Tungsten-doped crystals: distance to the site's neighbours, maximum gap near the Fermi level and change in volume per atom

Below are r2SCAN+D3(BJ)-ATM results for 9 tungsten-doped crystals. The calculations were run in the unnamed code and give the distance to the site's neighbours, maximum gap near the Fermi level and change in volume per atom of each crystal.

```
crystal    crystal structure                     defect  mean distance to neighbours (Å)  max. gap near the Fermi level (eV)  change in volume (%)
GaCuSe2                I-42d  W-doped, cell of 40 atoms                            2.416                                0.29                 1.850
K2TaNbO6              P4/mmm  W-doped, cell of 40 atoms                            1.939                                1.81                −0.619
KNbO3                   Amm2  W-doped, cell of 30 atoms                            1.936                                1.96                −2.420
ZnS                 wurtzite  W-doped, cell of 36 atoms                            2.335                                2.17                 0.502
SiN2                    Pa-3  W-doped, cell of 48 atoms                            2.036                                2.21                 2.920
Sr2ZnMoO6               I4/m  W-doped, cell of 40 atoms                            1.915                                2.59                 0.151
LaAlO3                  R-3c  W-doped, cell of 40 atoms                            2.048                                2.97                 3.071
CaMoO4                I4_1/a  W-doped, cell of 48 atoms                            1.787                                3.83                 0.031
CaF2                fluorite  W-doped, cell of 24 atoms                            2.403                                4.43                 1.564
```

Maximum gap near the Fermi level and change in volume per atom show no clear relation in this table. Of all crystals listed, W-doped CaF2 has the largest maximum gap near the Fermi level (4.43 eV). W-doped GaCuSe2 has the smallest maximum gap near the Fermi level (0.29 eV). W-doped ZnS and W-doped SiN2 are almost equal in maximum gap near the Fermi level. They are far apart in change in volume per atom: 0.502 % against 2.920 %. Their values of maximum gap near the Fermi level are 2.17 eV and 2.21 eV.